Defect formation energy, gap between filled and empty levels and maximum shift of a host atom for point defects in crystals that contain zirconium

This section collects defect formation energy, gap between filled and empty levels and maximum shift of a host atom for 12 point defects in crystals that contain zirconium. All values are my own r2SCAN+D3(BJ) results from VASP.

```
crystal     crystal structure                                     defect  defect formation energy (eV)  gap between filled and empty levels (eV)  max. shift of a host atom (Å)
ZrHfS4                   P2/m        Zr-on-Hf antisite, cell of 24 atoms                          0.08                                       1.2                           0.03
ZrSnSeS3                 P3m1        Se-on-Sn antisite, cell of 24 atoms                          2.21                                       1.0                           0.05
Zr2HfS6                 P-3m1           O interstitial, cell of 37 atoms                         −1.15                                       0.9                           0.92
ZrHf2Se3S3               P3m1        Hf-on-Zr antisite, cell of 36 atoms                         −0.02                                       0.9                           0.03
Zr2Se3S                    Cm         Se-on-S antisite, cell of 36 atoms                          0.43                                       0.7                           0.03
ZrTi2S6                 P-3m1        Zr-on-Ti antisite, cell of 36 atoms                         −0.83                                       0.4                           0.09
ZrO2                CdI2 type          Li interstitial, cell of 28 atoms                         −1.06                                       0.0                           0.37
ZrSe2               CdI2 type          Cu interstitial, cell of 28 atoms                          0.35                                       0.0                           0.05
ZrIN                     R-3m                N vacancy, cell of 23 atoms                          3.54                                       0.0                           0.08
ZrTe5                    Cmcm          Zr interstitial, cell of 37 atoms                          3.15                                       0.0                           0.42
ZrHfSe2S2                  Pm          Hf interstitial, cell of 25 atoms                         −1.26                                       0.0                           0.18
ZrHf3Se3S5                 Pm  S vacancy (site 4 of 5), cell of 35 atoms                          4.12                                       0.0                           0.39
```

In this set, knowing the defect formation energy of a crystal tells little about its gap between filled and empty levels. The defect formation energy is highest for the S vacancy in ZrHf3Se3S5 and lowest for the Hf interstitial in ZrHfSe2S2.

I treat the defects as neutral and give their energies for atoms exchanged with the pure elements.